Below are band gap on the k-point mesh, lattice parameter a and maximum atomic spin moment of 16 crystals of space group Imma, calculated with PBE+U using VASP 6.6.1. Gaps under 0.1 eV are given as zero.

| crystal | gap on the k-point mesh (eV) | a (Å) | max. spin moment of an atom (μB) |
|---|---|---|---|
| EuNi3C | 0.0 | 4.89 | 6.7 |
| MnAlGaO4 | 0.9 | 5.85 | 4.6 |
| LiNiRhO4 | 0.0 | 5.87 | 1.6 |
| TiMnCuO4 | 0.0 | 5.92 | 4.1 |
| NaTiNiO4 | 0.3 | 5.95 | 1.4 |
| MgMnPdO4 | 0.5 | 6.07 | 4.5 |
| MnCrGaO4 | 0.0 | 6.09 | 4.5 |
| CrTlCoO4 | 0.3 | 6.20 | 2.9 |
| RbNiPtF5 | 0.5 | 6.38 | 1.8 |
| RbFe2F5 | 3.0 | 6.45 | 3.8 |
| TlNi3F7 | 3.2 | 6.95 | 1.9 |
| RbZnFeF6 | 3.0 | 7.32 | 4.4 |
| GaNiAg2F7 | 1.6 | 7.38 | 1.8 |
| Na2CrPdF7 | 0.8 | 7.45 | 2.9 |
| Li2MnCrF7 | 2.3 | 7.59 | 4.7 |
| CsMnFeF6 | 1.4 | 7.61 | 4.7 |

Crystals with a larger lattice parameter a mostly have a larger band gap on the k-point mesh too. Compare MnCrGaO4 and MnAlGaO4: the lattice parameter a of MnCrGaO4 is larger (6.09 Å against 5.85 Å), while its band gap on the k-point mesh is smaller (0.0 eV against 0.9 eV).

The largest lattice parameter a belongs to CsMnFeF6 (7.61 Å) and the smallest to EuNi3C (4.89 Å). The 8 crystals that contain fluorine have a mean lattice parameter a of 7.14 Å, the others 5.86 Å.